**Computed ionisation energy and electron affinity of films with (010) faces**

This table collects calculated ionisation energy and electron affinity for 11 films with (010) faces. The method throughout is r2SCAN, and the program is the unnamed code.

```
crystal         crystal structure              film  ionisation energy (eV)  electron affinity (eV)
ZrO2(010)                  P2_1/c            10.5 Å                     3.7                     1.2
Si3Sn(010)                   Fmm2  19.3 Å, H-capped                     4.4                     3.8
Ga2InAsP2(010)               Imm2             6.0 Å                     5.3                     5.0
NbNiO4(010)                  P2/c            10.9 Å                     8.0                     7.9
TlAgSe(010)                  Pnma             9.2 Å                     5.0                     3.4
Cu2GeSe3(010)                  Cc            11.9 Å                     4.9                     4.6
Mg6Se5S(010)                 C2/m            17.2 Å                     5.2                     3.4
ZnSnAsP(010)                   Cc             4.1 Å                     5.4                     4.2
TiO2(010)                    Pbca             9.3 Å                     8.2                     5.2
Al6As5P(010)                   Cm            12.1 Å                     5.7                     4.2
AlGaIn2P4(010)                 Cm             8.1 Å                     5.6                     4.0
```

The ionisation energy ranges from 3.7 eV for ZrO2(010) to 8.2 eV for TiO2(010). As a rule, crystals with a higher ionisation energy also have a larger electron affinity, though the tendency is not strict. AlGaIn2P4(010) and Cu2GeSe3(010) show an exception. The ionisation energy is higher for AlGaIn2P4(010) (5.6 eV, against 4.9 eV for Cu2GeSe3(010)), yet the electron affinity of AlGaIn2P4(010) is smaller: 4.0 eV against 4.6 eV. A mean ionisation energy of 6.6 eV is found for the 3 crystals that contain oxygen, against 5.2 eV for all other crystals in the table.